Calculated densities of states near the Fermi level of crystals that contain platinum

The table lists 11 crystals that contain platinum with their densities of states near the Fermi level, calculated with LDA in ABINIT. The mean atomic mass requires no calculation beyond the formula.

```
crystal    structure  DOS within 0.2 eV of the Fermi level (states/eV per atom)  mean atomic mass (u)
AlPt5P        P4/mmm                                                      0.136                 147.6
GaPt5P        P4/mmm                                                      0.150                 153.7
InPt5P        P4/mmm                                                      0.176                 160.2
LiGa2Pt      Heusler                                                      0.222                  85.4
LiAl2Pt      Heusler                                                      0.236                  64.0
Pt2Si         I4/mmm                                                      0.244                 139.4
LiIn2Pt      Heusler                                                      0.246                 107.9
NiPtSi2         P4mm                                                      0.248                  77.5
CuPtSb2        P-3m1                                                      0.350                 125.5
Ba6PtSnO2     P4/mmm                                                      0.573                 117.0
CaPt5         P6/mmm                                                      0.577                 169.2
```

The highest density of states near the Fermi level in the table is found for CaPt5 (0.577 states/eV per atom), the lowest for AlPt5P (0.136 states/eV per atom). The mean atomic mass is of no clear help in judging the density of states near the Fermi level for these crystals. Split by whether they contain phosphorus, the crystals give mean densities of states near the Fermi level of 0.154 states/eV per atom (3 crystals) and 0.337 states/eV per atom (the rest). AlPt5P 0.136 states/eV per atom, GaPt5P 0.150 states/eV per atom, InPt5P 0.176 states/eV per atom: one element moves down its group of the periodic table, and the density of states near the Fermi level increases each time.